Here we collect Poisson's ratio and formation energy of 10 crystals of space group Pm, each value calculated with MACE-MPA-0 using MACE 0.3.16. The calculations say nothing about whether all these crystals can be made. Some exist only on paper.

| crystal | Poisson's ratio | formation energy (eV/atom) |
|---|---|---|
| Si3Ge3Sn2 | 0.2901 | 0.089 |
| ZrHfGe2O8 | 0.2925 | -2.624 |
| Al4Sb2AsP | 0.2998 | -0.326 |
| Ni3RuSiGe3 | 0.3100 | -0.355 |
| NiPd2PtSi4 | 0.3155 | -0.560 |
| Pd4Si3Ge | 0.3191 | -0.524 |
| Pt2Ru2Si3Ge | 0.3306 | -0.588 |
| ZnCd2HgSe4 | 0.3430 | -0.540 |
| Fe3Pt5 | 0.3511 | -0.132 |
| NiPd3Pt2Si2Ge | 0.3789 | -0.609 |

NiPd3Pt2Si2Ge has the highest Poisson's ratio in the table, at 0.3789, and Si3Ge3Sn2 the lowest, at 0.2901. Comparing the Poisson's ratio with the formation energy across the table reveals no clear pattern. The Poisson's ratio hardly separates Si3Ge3Sn2 (0.2901) from ZrHfGe2O8 (0.2925). The formation energy does, with 0.089 eV/atom against -2.624 eV/atom.